The table lists 17 point defects in crystals that contain iron. For each, it gives the density of states near the Fermi level and maximum atomic spin moment. All values were calculated with r2SCAN in the unnamed code.

| crystal | crystal structure | defect | DOS within 0.4 eV of the Fermi level (states/eV per atom) | max. spin moment of an atom (μB) |
|---|---|---|---|---|
| NaFeO2 | R-3m | P-doped, cell of 28 atoms | 0.182 | 3.890 |
| Sr2Fe2Se2OF2 | I4/mmm | Fe interstitial, cell of 37 atoms | 0.192 | 3.381 |
| Fe2B | I4/mcm | C-doped, cell of 24 atoms | 0.458 | 2.523 |
| MnFeNi5Pt | Pmm2 | Cu-doped, cell of 32 atoms | 0.506 | 3.651 |
| ThAl8Fe4 | I4/mmm | Fe-on-Al antisite (14-fold site), cell of 26 atoms | 0.508 | 2.856 |
| Ga4FeCo3 | P4/mmm | Hg-doped, cell of 32 atoms | 0.526 | 2.774 |
| ScFeGe | P-62m | Mo-doped, cell of 27 atoms | 0.542 | 2.930 |
| ZrFe4P2 | P4_2/mnm | P vacancy, cell of 27 atoms | 0.577 | 2.737 |
| FeCo | P2_1/m | Co-on-Fe antisite, cell of 32 atoms | 0.582 | 2.927 |
| GaFe3 | P6_3/mmc | far pair of Ni dopants, cell of 24 atoms | 0.593 | 2.736 |
| Mn2Fe3Ni7 | Fmmm | 4.76% Ag | 0.609 | 3.604 |
| Fe2As | P4/nmm | Mn-doped, cell of 24 atoms | 0.616 | 3.088 |
| Fe | bcc | 3.12% Pd | 0.693 | 2.884 |
| FePt3 | P4/mmm | Ni-doped, cell of 32 atoms | 0.699 | 3.630 |
| Al3Fe5 | Im-3m | Fe vacancy (next to 8 Fe), cell of 31 atoms | 0.744 | 2.852 |
| FeCo8Ni3 | P-31m | Ni-on-Co antisite (next to 8 Co, 1 Fe and 3 Ni), cell of 36 atoms | 0.811 | 2.857 |
| ThFe3 | R-3m | 16.7% Hf | 0.832 | 2.753 |

There is no clear trend between the maximum atomic spin moment and the density of states near the Fermi level. High and low values are mixed. ThFe3 with 16.7% Hf has the highest density of states near the Fermi level in the table, at 0.832 states/eV per atom. P-doped NaFeO2 has the lowest, at 0.182 states/eV per atom.